The minimum direct gap and electron affinity of 6 films that contain arsenic were computed with PySCF 2.15.1, using WC, and are shown in the following table. We took the crystal structures from an earlier relaxation with r2SCAN.

```
crystal	crystal structure	film	minimum direct gap (eV)	electron affinity (eV)
Al2InAs3(11-20)	P3m1	6.2 Å	0.5	4.714
AlTlAsP(11-20)	P3m1	12.3 Å	0.6	4.237
CdSnAs2(110)	I-42d	8.7 Å	0.8	4.165
InAs(110)	zinc blende	8.6 Å	0.8	3.949
In3Sb2As(100)	I-4m2	4.5 Å	0.9	3.877
Al2SbAs(11-20)	R3m	4.2 Å	1.9	3.652
```

No crystal in the table exceeds the electron affinity of Al2InAs3(11-20), which is 4.714 eV, and none falls below that of Al2SbAs(11-20), which is 3.652 eV. If one sorts the crystals by minimum direct gap, the electron affinity mostly moves the other way: a larger minimum direct gap tends to come with a smaller electron affinity.